For 9 crystals of space group P-4m2, Debye temperature, maximum zone-centre phonon frequency without LO shift and elastic constant C12 were calculated with PET-OMAD-S using UPET 0.3.1. The results are tabulated below.

```
crystal      elastic Debye temperature (K)  max. phonon at Γ, no LO shift (cm⁻¹)  C12 (GPa)
TiAl2W5                                374                                   344     123.31
Al4SbP2N                               409                                   490      76.15
ScAl2Ga3N6                             602                                   763      63.01
GePb4C3                                219                                   489      43.52
In3AgAs2Se2                            203                                   219      29.48
ZnHg3Te4                               145                                   172      24.83
In3CuSb2Te2                            190                                   182      22.21
Al3InSb4                               253                                   331      19.94
Li3MgCd4                               244                                   332       3.06
```

ScAl2Ga3N6 has the highest maximum zone-centre phonon frequency without LO shift in the table, 763 cm⁻¹. The lowest maximum zone-centre phonon frequency without LO shift, 172 cm⁻¹, belongs to ZnHg3Te4. Where the maximum zone-centre phonon frequency without LO shift is higher, the Debye temperature is mostly higher as well. GePb4C3 departs from this. Its maximum zone-centre phonon frequency without LO shift is higher than that of Al3InSb4 (489 cm⁻¹ against 331 cm⁻¹), yet its Debye temperature is lower (219 K against 253 K). For Al4SbP2N and GePb4C3, the maximum zone-centre phonon frequency without LO shift is nearly equal (490 cm⁻¹, 489 cm⁻¹), whereas the Debye temperature is clearly not (409 K, 219 K). Of the crystals listed, 4 contain aluminium. Their mean maximum zone-centre phonon frequency without LO shift is 482 cm⁻¹, compared with 279 cm⁻¹ for the others.